**Density, mean nearest-neighbour distance and formation energy for a set of crystals of space group P-43m**

Listed below are the calculated density, mean nearest-neighbour distance and formation energy of 16 crystals of space group P-43m. The calculations were done with PET-MAD-S 1.6 in UPET 0.3.1. The mean atomic mass in the table is not a result of the calculations. It follows directly from the chemical formula.

| crystal | mean atomic mass (u) | density (g/cm³) | mean nearest-neighbour distance (Å) | formation energy (eV/atom) |
|---|---|---|---|---|
| LiPF4 | 18.98 | 2.4 | 1.8377 | -2.1717 |
| LiAlF4 | 18.32 | 2.6 | 1.7215 | -3.5286 |
| Al4PN3 | 22.62 | 3.0 | 1.9918 | -1.1273 |
| Rb4SnS4 | 65.42 | 3.2 | 2.8317 | -1.1752 |
| Mg3Sb2P4 | 48.93 | 3.2 | 2.6307 | -0.1733 |
| Si4GeC3 | 27.63 | 3.7 | 1.9876 | 0.1614 |
| Ag4Br3Cl | 88.33 | 5.0 | 2.6422 | -0.5293 |
| Si3Ge4Pb | 72.75 | 5.1 | 2.4655 | 0.1275 |
| CuAg3Br4 | 88.35 | 5.2 | 2.5429 | -0.4883 |
| GaB3As4 | 50.23 | 5.3 | 2.1533 | -0.0231 |
| Ga4PN3 | 43.99 | 5.5 | 2.0343 | -0.4256 |
| Ga3InSb4 | 101.38 | 5.5 | 2.6903 | -0.2217 |
| In4Sb3As | 112.44 | 5.6 | 2.7356 | -0.2569 |
| Nb4Ge3C | 75.19 | 5.8 | 2.2348 | 0.4916 |
| Cu4SnAs4 | 74.73 | 6.1 | 2.4032 | 0.1623 |
| In4PN3 | 66.53 | 6.2 | 2.2362 | -0.0579 |

In most cases, a higher density goes together with a higher formation energy. A comparison of In4Sb3As with Si4GeC3 runs against this tendency: In4Sb3As has a higher density (5.6 g/cm³ against 3.7 g/cm³), and yet its formation energy, -0.2569 eV/atom, is lower than the 0.1614 eV/atom of Si4GeC3. Averaged over the 3 crystals that contain germanium, the formation energy is 0.2602 eV/atom. For the others, the mean is -0.7705 eV/atom.